Distance to the site's neighbours and change in volume per atom of boron-doped crystals

Below are distance to the site's neighbours and change in volume per atom of 12 boron-doped crystals. The values come from CHGNet 0.3.0 calculations run in the chgnet package.

```
crystal     crystal structure                     defect  mean distance to neighbours (Å)  change in volume (%)
Hf3TiSi2C6               P31m  B-doped, cell of 36 atoms                            2.068                  1.82
Si3Ge                    P2/m  B-doped, cell of 32 atoms                            2.107                 -2.63
NbSi2BiO8               I-4m2  B-doped, cell of 36 atoms                            1.718                 -0.58
WSiC2                     R3m  B-doped, cell of 28 atoms                            1.870                 -0.53
Si3N4                   I-43d  B-doped, cell of 28 atoms                            1.618                 -3.05
CuO                    P6_3mc  B-doped, cell of 36 atoms                            1.497                 -2.62
Ba3SiO5                I4/mcm  B-doped, cell of 72 atoms                            1.515                 -0.91
Si4Ge5Sn                   Cm  B-doped, cell of 30 atoms                            2.104                 -3.22
Si7Sn                   P-4m2  B-doped, cell of 32 atoms                            2.113                 -2.77
Si5SnC6                  P3m1  B-doped, cell of 36 atoms                            1.971                  1.00
SiC                        Pm  B-doped, cell of 24 atoms                            1.954                  1.69
Si5GeN8                    Cc  B-doped, cell of 28 atoms                            1.607                 -2.29
```

Distance to the site's neighbours is largest for B-doped Si7Sn, at 2.113 Å, and smallest for B-doped CuO, at 1.497 Å. Within these crystals, change in volume per atom says little about distance to the site's neighbours. B-doped Si3Ge (-2.63 %) and B-doped CuO (-2.62 %) are close in change in volume per atom, yet their distance to the site's neighbours is 2.107 Å and 1.497 Å. The 3 crystals that contain oxygen have a mean distance to the site's neighbours of 1.577 Å. The others average 1.935 Å.